Calculations with PBEsol in the unnamed code gave the mean nearest-neighbour distance, electronic permittivity and density of 7 crystals that contain silicon, which are listed here. The mean atomic mass in the table is taken from the chemical formula, not from the calculations.

| crystal | structure | mean nearest-neighbour distance (Å) | electronic relative permittivity | mean atomic mass (u) | density (g/cm³) |
|---|---|---|---|---|---|
| TiSi2GeO8 | C2 | 1.651 | 2.65 | 25.4 | 2.551 |
| ScGaSiGeO7 | P1 | 1.749 | 3.74 | 29.8 | 4.375 |
| ZrSiO4 | I4_1/amd | 1.714 | 4.19 | 30.6 | 4.654 |
| MgZn3SiSnO8 | R3m | 1.878 | 4.33 | 35.4 | 5.552 |
| SiS2 | C222_1 | 2.135 | 5.49 | 30.7 | 2.173 |
| Zr3Si3N8 | R3 | 1.808 | 7.20 | 33.6 | 4.786 |
| Si7SnC8 | Pm | 1.894 | 7.57 | 25.7 | 3.893 |

As a rule, though with exceptions, the crystals with a higher electronic permittivity also have a larger mean nearest-neighbour distance. The tendency does not hold for ZrSiO4 and ScGaSiGeO7. The electronic permittivity of ZrSiO4 is higher, 4.19 against 3.74, but its mean nearest-neighbour distance, 1.714 Å, is smaller than that of ScGaSiGeO7, 1.749 Å. The largest mean nearest-neighbour distance in the table belongs to SiS2, at 2.135 Å. The smallest mean nearest-neighbour distance belongs to TiSi2GeO8, at 1.651 Å.